Below are 9 crystals that contain cobalt with their formation energy, mean nearest-neighbour distance and maximum atomic spin moment. The values were calculated with PBEsol, using GPAW.

| crystal | structure | formation energy (eV/atom) | mean nearest-neighbour distance (Å) | max. spin moment of an atom (μB) |
|---|---|---|---|---|
| MgCoO2 | P3m1 | -1.58 | 1.956 | 2.447 |
| Mn2AlCo4Ge | P4/mmm | -0.31 | 2.444 | 2.720 |
| CoNi2Cu | I-4m2 | 0.08 | 2.454 | 1.685 |
| Fe2Co3Ni3 | P4mm | -0.04 | 2.463 | 2.659 |
| MnFeCo3Ni3 | R-3m | -0.01 | 2.463 | 2.714 |
| AlCo2Cu2 | Imm2 | -0.09 | 2.466 | 1.520 |
| Co3Mo | P-6m2 | 0.17 | 2.473 | 1.675 |
| Fe2CoNi | Pmmm | 0.01 | 2.482 | 2.455 |
| NbCo3Cu3Ru | P-4m2 | 0.17 | 2.555 | 1.230 |

On the whole, the formation energy is higher where the mean nearest-neighbour distance is larger. Not every pair follows the tendency. AlCo2Cu2 has a larger mean nearest-neighbour distance than CoNi2Cu (2.466 Å against 2.454 Å), yet its formation energy of -0.09 eV/atom is lower than the 0.08 eV/atom of CoNi2Cu.